## Gap between filled and empty levels and maximum atomic spin moment computed for hydrogen interstitials in crystals that contain oxygen

This table contains calculated values of the gap between filled and empty levels and maximum atomic spin moment for 11 hydrogen interstitials in crystals that contain oxygen. The calculations were made with PBE in GPAW.

\begin{tabular}{lrrrr}
\hline
crystal & crystal structure & defect & gap between filled and empty levels (eV) & max. spin moment of an atom (μB) \\
\hline
Sr2NiTeO6 & I4/m & H interstitial, cell of 31 atoms & 0.000 & 1.47 \\
YTaSi2O8 & I-4m2 & H interstitial, cell of 37 atoms & 0.000 & 0.33 \\
Zr2HfTiO8 & I-42m & H interstitial, cell of 25 atoms & 0.000 & 0.49 \\
Hf3TiO8 & I-42m & H interstitial, cell of 25 atoms & 0.019 & 0.55 \\
WO3 & ReO3 type & H interstitial, cell of 33 atoms & 0.069 & 0.26 \\
CaWO4 & I4\_1/a & H interstitial, cell of 25 atoms & 0.460 & 0.67 \\
Ba2ScTaO6 & P4/mmm & H interstitial, cell of 31 atoms & 0.641 & 0.23 \\
TaNbO5 & Pmm2 & H interstitial, cell of 29 atoms & 0.688 & 0.25 \\
Ba2TiO4 & I4/mmm & H interstitial, cell of 36 atoms & 0.816 & 0.17 \\
Al2O3 & R-3c & H interstitial, cell of 41 atoms & 1.941 & 0.24 \\
Mg2PbS3O12 & P6\_3/m & H interstitial, cell of 37 atoms & 3.190 & 0.26 \\
\hline
\end{tabular}

- Where the maximum atomic spin moment is larger, the gap between filled and empty levels is usually smaller.
- An exception is the H interstitial in Mg2PbS3O12: its maximum atomic spin moment is larger than that of the H interstitial in Ba2ScTaO6 (0.26 μB against 0.23 μB), yet its gap between filled and empty levels is larger (3.190 eV against 0.641 eV).
- The H interstitial in CaWO4 is also an exception. Although a larger maximum atomic spin moment is recorded for the H interstitial in CaWO4 than for the H interstitial in YTaSi2O8 (0.67 μB vs. 0.33 μB), a larger gap between filled and empty levels is obtained for it (0.460 eV vs. 0.000 eV).
- A maximum atomic spin moment of 1.47 μB is calculated for the H interstitial in Sr2NiTeO6, the largest value in the table. The smallest, 0.17 μB, belongs to the H interstitial in Ba2TiO4.